### Crystals of space group P31m: estimated Vickers hardness, lattice parameter c and transverse speed of sound

Here we turn to 8 crystals of space group P31m. Their estimated Vickers hardness, lattice parameter c and transverse speed of sound, as calculated with PBE in the unnamed plane-wave code, are listed in the table that follows.

| crystal | estimated Vickers hardness (GPa) | c (Å) | transverse speed of sound (km/s) |
|---|---|---|---|
| In6Sb2AsP3 | 3.6 | 7.231 | 2.17 |
| Al3In3SbAs3P2 | 4.7 | 6.916 | 2.66 |
| Al5GaAs6 | 5.9 | 6.648 | 3.18 |
| Al5GaAs3P3 | 6.4 | 6.517 | 3.60 |
| Al5GaP6 | 7.0 | 6.386 | 4.22 |
| AlIn5N6 | 9.3 | 5.656 | 3.12 |
| Ga6PN5 | 13.3 | 5.425 | 3.99 |
| Al5InN6 | 16.1 | 5.148 | 5.12 |

The estimated Vickers hardness ranges from 3.6 GPa for In6Sb2AsP3 up to 16.1 GPa for Al5InN6. Ranking the crystals by their lattice parameter c gives precisely the opposite sequence to ranking them by their estimated Vickers hardness. For the 3 crystals that contain nitrogen, the mean estimated Vickers hardness is 12.9 GPa, and for all the others it is 5.5 GPa. We should keep in mind that such calculations say nothing about whether every one of these crystals can be made. Some of them are known only on paper.